Crystals of four elements compared by band gaps

Calculations with PBE+D3+SOC, run in GPAW 26.7.0, supplied the band gaps of the 6 crystals of four elements collected in the table below. The crystal structures used here had previously been brought to equilibrium with PBE. One column stands apart: the mean atomic mass is read off the formula, not obtained from the calculations.

| crystal | structure | mean atomic mass (u) | band gap (eV) |
|---|---|---|---|
| GaInAsN | P3m1 | 68.4 | 0.00 |
| AlGaAsN | P3m1 | 46.4 | 0.00 |
| Cs2LiInF6 | Fm-3m | 50.2 | 5.22 |
| Cs2NaInF6 | Fm-3m | 51.8 | 5.32 |
| Cs2RbInF6 | Fm-3m | 58.0 | 5.36 |
| Cs2KInF6 | Fm-3m | 53.4 | 5.50 |

No consistent relation between the mean atomic mass and the band gap emerges from these values. Replacing a single element with the next one down its group does not change the band gap in one consistent direction: Cs2LiInF6 5.22 eV, Cs2NaInF6 5.32 eV, Cs2KInF6 5.50 eV, Cs2RbInF6 5.36 eV.